## Films with (010) faces that contain oxygen and their band gap and electron affinity

The calculations used HSE06@PBE in GPAW 26.7.0 and cover 7 films with (010) faces that contain oxygen. For each, the table gives the band gap and electron affinity. The geometries come from an earlier relaxation with r2SCAN.

\begin{tabular}{lrrrr}
\hline
crystal & crystal structure & film & band gap (eV) & electron affinity (eV) \\
\hline
ZrO2(010) & P2\_1/c & 10.4 Å & 3.494 & 1.319 \\
Ta2O5(010) & Cmmm & 6.6 Å & 3.787 & 3.041 \\
LaCO(010) & C2/m & 5.9 Å & 4.306 & 0.834 \\
PbSO3(010) & P2\_1/m & 5.3 Å & 4.434 & 2.492 \\
Si2N2O(010) & Cmc2\_1 & 8.3 Å & 4.505 & 2.942 \\
HfO2(010) & Pca2\_1 & 15.0 Å & 5.403 & 2.839 \\
YNbO4(010) & C2/c & 5.5 Å & 5.948 & 2.380 \\
\hline
\end{tabular}

The largest electron affinity in the table belongs to Ta2O5(010), at 3.041 eV, and the smallest electron affinity to LaCO(010), at 0.834 eV. For these crystals, knowing the electron affinity says little about the band gap.